Calculated density of states near the Fermi level, mean nearest-neighbour distance and band gap for crystals that contain oxygen

Below are 8 crystals that contain oxygen. For each one, the table shows the density of states near the Fermi level, mean nearest-neighbour distance and band gap that come out of our revPBE calculations in GPAW 26.7.0.

```
crystal	structure	DOS within 0.2 eV of the Fermi level (states/eV per atom)	mean nearest-neighbour distance (Å)	band gap (eV)
ReO3	ReO3 type	0.2	1.89	0.0
VO2	fluorite	0.7	2.07	0.0
LiAgO	P4/mmm	0.1	2.13	0.0
BaRuO3	cubic perovskite	0.5	2.21	0.0
BaNbO3	cubic perovskite	0.3	2.24	0.0
AgAuO	P4/mmm	0.2	2.29	0.0
AgHgO	P4/mmm	0.4	2.32	0.0
Mg3TeO2	P-3m1	0.2	2.38	0.0
```

If we plot density of states near the Fermi level against mean nearest-neighbour distance for these crystals, we get no clear pattern. If we scan the mean nearest-neighbour distance column, Mg3TeO2 comes out on top and ReO3 ends up at the bottom.